## Calculated density and mean nearest-neighbour distance of crystals of two elements

Below are 18 crystals of two elements, each with its density and mean nearest-neighbour distance as calculated with MACE-MPA-0 in MACE 0.3.16.

| crystal | structure | density (g/cm³) | mean nearest-neighbour distance (Å) |
|---|---|---|---|
| BaCa5 | C2/m | 2.057 | 3.957 |
| CaF2 | rutile | 2.609 | 2.285 |
| GeF2 | Pnma | 3.339 | 1.969 |
| MgTe | wurtzite | 3.658 | 2.817 |
| VF2 | rutile | 3.780 | 2.111 |
| SiSe2 | P3_121 | 3.910 | 2.315 |
| Ti3Al | Cu3Au type | 4.260 | 2.865 |
| BaO | NiAs type | 5.885 | 2.789 |
| Ag2Te | I4/mmm | 7.493 | 2.922 |
| AlRh | C2/m | 7.739 | 2.532 |
| TaAl2 | P6_222 | 7.846 | 2.733 |
| PdRu | C2/m | 11.956 | 2.648 |
| WAs | wurtzite | 12.409 | 2.495 |
| IrBi2 | P2_1/c | 13.230 | 2.740 |
| NbW | P4/nmm | 13.444 | 2.793 |
| TaHg3 | Cu3Au type | 16.061 | 3.059 |
| Re3Pb | P4mm | 17.884 | 2.646 |
| Pt4Ir | I4/m | 21.049 | 2.770 |

Across these crystals, knowing the density tells little about the mean nearest-neighbour distance. BaCa5 has the largest mean nearest-neighbour distance in the table, at 3.957 Å, and GeF2 the smallest, at 1.969 Å.